# A survey of elastic constant C11, Drude plasma energy and Grüneisen parameter in crystals of two elements

The table below lists the calculated elastic constant C11, Drude plasma energy and Grüneisen parameter of 9 crystals of two elements, obtained with PBEsol in VASP 6.6.1.

| crystal | C11 (GPa) | Drude plasma energy (eV) | Grüneisen parameter at 300 K |
|---|---|---|---|
| TaMo (CsCl type) | 408.43 | 8.17 | 1.71 |
| InPd3 (I4/mmm) | 226.06 | 5.67 | 2.40 |
| SrIr2 (cubic Laves) | 234.14 | 3.36 | 2.93 |
| ScRu (CsCl type) | 260.16 | 7.51 | 1.68 |
| AlNi (P4/mmm) | 220.55 | 7.24 | 1.90 |
| ScGa3 (Cu3Au type) | 147.68 | 7.01 | 1.86 |
| PdIr3 (Cu3Au type) | 502.79 | 8.38 | 2.56 |
| Hf2Ge (I4/mcm) | 261.69 | 3.82 | 1.54 |
| VCr (CsCl type) | 409.25 | 7.50 | 1.57 |

No obvious connection between the Grüneisen parameter and the elastic constant C11 emerges from these values. The Grüneisen parameter spans from 1.54 for Hf2Ge up to 2.93 for SrIr2. Although TaMo and ScRu are almost identical in Grüneisen parameter (1.71 versus 1.68), they differ noticeably in elastic constant C11 (408.43 GPa versus 260.16 GPa).